This data set holds 12 crystals that contain antimony with their minimum optical phonon frequency, maximum zone-centre phonon frequency without LO shift, formation energy and volume per atom, all calculated with MACE-MPA-0 using MACE 0.3.16.

| crystal | min. optical phonon at Γ (cm⁻¹) | max. phonon at Γ, no LO shift (cm⁻¹) | formation energy (eV/atom) | volume per atom (Å³) |
|---|---|---|---|---|
| Ga7SbAs8 (Pm) | 38 | 245.91 | -0.26 | 24.6 |
| AlGa3SbN3 (P3m1) | 39 | 641.11 | -0.50 | 15.4 |
| AlGa4BSb6 (Cm) | 48 | 435.77 | -0.02 | 27.7 |
| TaSbP4O10 (Pc) | 41 | 934.23 | -1.87 | 15.3 |
| In5SbAs4 (I-4m2) | 40 | 207.17 | -0.21 | 31.0 |
| NaLi2Sb (Heusler) | 129 | 276.22 | -0.58 | 20.0 |
| Ge2BiSb3S8 (C222) | -174 | 262.75 | -0.16 | 24.0 |
| Zn3AgSbO6 (R-3c) | -87 | 676.66 | -1.21 | 13.0 |
| ScSbO4 (P-4m2) | -121 | 634.22 | -2.29 | 11.0 |
| Al2GaSbP2 (P3m1) | 60 | 437.40 | -0.35 | 23.4 |
| B2SbAs (P-4m2) | 127 | 491.55 | 0.24 | 16.0 |
| Ga2SbAs (P3m1) | 51 | 228.18 | -0.22 | 26.9 |

Of all entries, B2SbAs had the highest formation energy, at 0.24 eV/atom, and ScSbO4 the lowest, at -2.29 eV/atom. In most pairs of crystals, the one with the larger volume per atom also had the higher formation energy.

Not every pair followed it. Ga7SbAs8 had a larger volume per atom than B2SbAs (24.6 Å³ against 16.0 Å³), but a formation energy of -0.26 eV/atom, which was lower than the 0.24 eV/atom of B2SbAs. Although AlGa3SbN3 and TaSbP4O10 were close in volume per atom, at 15.4 Å³ and 15.3 Å³, their formation energies of -0.50 eV/atom and -1.87 eV/atom were clearly apart. Negative values in the phonon table marked imaginary frequencies. A structure with one of these was not stable as given.